# Crystals of space group Cmm2 that contain oxygen: density and lattice parameter c

We calculate the density and lattice parameter c of 11 crystals of space group Cmm2 that contain oxygen with SevenNet-0 in SevenNet 0.13.0 and collect the values in the table below.

| crystal | density (g/cm³) | c (Å) |
|---|---|---|
| CuSn2O3 | 5.398 | 4.864 |
| TaVRu2O8 | 6.978 | 6.018 |
| TiSiSn2O8 | 5.604 | 6.112 |
| TaVIr2O8 | 9.163 | 6.135 |
| ZrTi2TaO8 | 5.834 | 6.173 |
| TiGeSn2O8 | 5.905 | 6.206 |
| HfTi2MoO8 | 5.937 | 6.216 |
| ZrHfTi2O8 | 5.763 | 6.241 |
| HfGeSn2O8 | 7.183 | 6.337 |
| ZrGeSn2O8 | 6.084 | 6.365 |
| Ca2Eu2As2O | 5.322 | 6.636 |

CuSn2O3 shows the smallest lattice parameter c, 4.864 Å, and Ca2Eu2As2O the largest, 6.636 Å. Across these crystals, the lattice parameter c does not follow the density in any clear way.